The table lists the volume per atom and density of 12 crystals of space group Pm, as calculated with SevenNet-l3i5 in SevenNet 0.13.0. The mean atomic mass was obtained from the formula, not from the calculations.

```
crystal      mean atomic mass (u)  volume per atom (Å³)  density (g/cm³)
Mg2Zn3Cd3O8                 44.37                 13.98            5.272
CuAg2Ir9                   167.44                 14.91           18.647
Si3C                        24.07                 15.27            2.617
YGaIn2N4                    55.54                 15.41            5.986
Pt8Si7Ge                   114.37                 15.63           12.152
Y3AlN4                      43.72                 15.85            4.581
NiPd2PtGe4                  94.64                 15.95            9.850
La3YO6                      60.16                 15.98            6.250
Si4GeSnC2                   40.96                 16.53            4.115
Pt4SiGe3                   128.29                 16.57           12.854
Si6GeC                      31.64                 18.09            2.905
SiGe2Sn                     73.01                 25.19            4.814
```

The largest volume per atom in the table is found for SiGe2Sn (25.19 Å³), the smallest for Mg2Zn3Cd3O8 (13.98 Å³). Within this set, the volume per atom and the density vary without a clear connection. Densities are calculated by dividing the mean atomic mass, in u, by the volume per atom, in Å³, and multiplying by 1.6605 for g/cm³. The crystals Si4GeSnC2 and Pt4SiGe3 have nearly the same volume per atom (16.53 Å³ and 16.57 Å³) but clearly different values of density (4.115 g/cm³ and 12.854 g/cm³).